The values in this table are band gaps for 9 crystals that contain lead, calculated in GPAW at the LDA level. The atomic positions and cell shapes were taken from a prior r2SCAN relaxation. The mean atomic mass is listed for reference. It is fixed by the formula rather than computed.

```
crystal	mean atomic mass (u)	band gap (eV)
HgPbTe2 (P-4m2)	166	0.00
SnPb2Te2Se (P-3m1)	145	0.27
SiSnPb2Sb4 (I-4)	131	0.00
Zr10AlSnPb6 (P-31m)	128	0.00
Rh3Pb2Se2 (R-3m)	126	0.00
BaHf2PbO6 (Amm2)	80	3.61
ZrTiPb2O6 (Pmm2)	65	2.25
Ba2TiPbO6 (Amm2)	63	0.64
SiGePbO6 (P2)	45	1.60
```

Splitting the table helps here: the 4 crystals that contain oxygen average 2.02 eV in band gap, the others 0.05 eV. In most cases, a crystal whose mean atomic mass is higher has a band gap that is smaller. SnPb2Te2Se goes against this. Its mean atomic mass is higher than that of Rh3Pb2Se2 (145 u against 126 u), yet its band gap is larger (0.27 eV against 0.00 eV).